**Table of density of states near the Fermi level and degree of spin polarisation near the Fermi level for crystals of two elements**

The following table gives the density of states near the Fermi level and degree of spin polarisation near the Fermi level of 9 crystals of two elements. The values are results of LAK calculations carried out in VASP. Before these calculations, all structures were relaxed with PBEsol.

| crystal | structure | DOS within 0.2 eV of the Fermi level (states/eV per atom) | degree of spin polarisation (%) |
|---|---|---|---|
| CoCu | Pmm2 | 0.647 | 58 |
| CoAg | Cmmm | 0.472 | 49 |
| MnNi2 | I4/mmm | 0.508 | 39 |
| FeCo4 | I4/mmm | 0.607 | 62 |
| MnSn2 | I4/mcm | 0.461 | 21 |
| Fe2O3 | R-3c | 0.796 | 34 |
| VGa3 | Pm-3n | 0.519 | 16 |
| CoO | rock salt | 1.736 | 100 |
| LaCo5 | P6/mmm | 1.151 | 75 |

Of the crystals in the table, CoO has the highest density of states near the Fermi level, at 1.736 states/eV per atom, and MnSn2 the lowest, at 0.461 states/eV per atom. Sorting the table by density of states near the Fermi level shows the degree of spin polarisation near the Fermi level increasing for the most part. An exception is Fe2O3: its density of states near the Fermi level is higher than that of CoAg (0.796 states/eV per atom against 0.472 states/eV per atom), yet its degree of spin polarisation near the Fermi level is lower (34 % against 49 %).